# Computed formation energy and lattice parameter a of crystals of space group P3m1 that contain carbon

This entry records formation energy and lattice parameter a of 13 crystals of space group P3m1 that contain carbon. The values were calculated with LDA, using VASP. The mean atomic mass needed no calculation beyond the formula.

```
crystal   formation energy (eV/atom)  mean atomic mass (u)  a (Å)
TiWC                         -0.5163                  81.2   2.97
V4WCN4                       -1.1750                  45.6   2.75
TaNbCN                       -0.8948                  75.0   2.97
TiSi7C8                      -0.2109                  21.3   3.09
HfTiCN                       -1.3862                  63.1   3.05
HfTaNbC3                     -0.8068                  81.4   3.16
Si5Sn6C                       0.5036                  72.1   4.05
NbSi7C8                      -0.1492                  24.1   3.09
Ta4WCN4                      -1.1527                  97.6   2.92
SiSnPbC                       0.4626                  91.5   3.26
Nb4WCN4                      -1.0890                  62.4   2.93
GeSiC2                        0.0699                  31.2   3.13
BaGeCO                       -0.7321                  59.5   3.46
```

In most pairs of crystals, the one with the larger lattice parameter a also had the higher formation energy. The comparison of HfTiCN with Nb4WCN4 ran the other way. With 3.05 Å against 2.93 Å, HfTiCN had the larger lattice parameter a, yet its formation energy of -1.3862 eV/atom was lower than the -1.0890 eV/atom of Nb4WCN4. The tendency also failed for BaGeCO compared with NbSi7C8: the lattice parameter a was 3.46 Å for BaGeCO and 3.09 Å for NbSi7C8, so BaGeCO had the larger lattice parameter a, but the formation energy of BaGeCO (-0.7321 eV/atom) was lower than that of NbSi7C8 (-0.1492 eV/atom). The series V4WCN4 2.75 Å, Nb4WCN4 2.93 Å, Ta4WCN4 2.92 Å replaced one element by the next in its group, and the lattice parameter a changed direction along the way. The 4 crystals that contain tungsten had a mean lattice parameter a of 2.89 Å, the others one of 3.25 Å.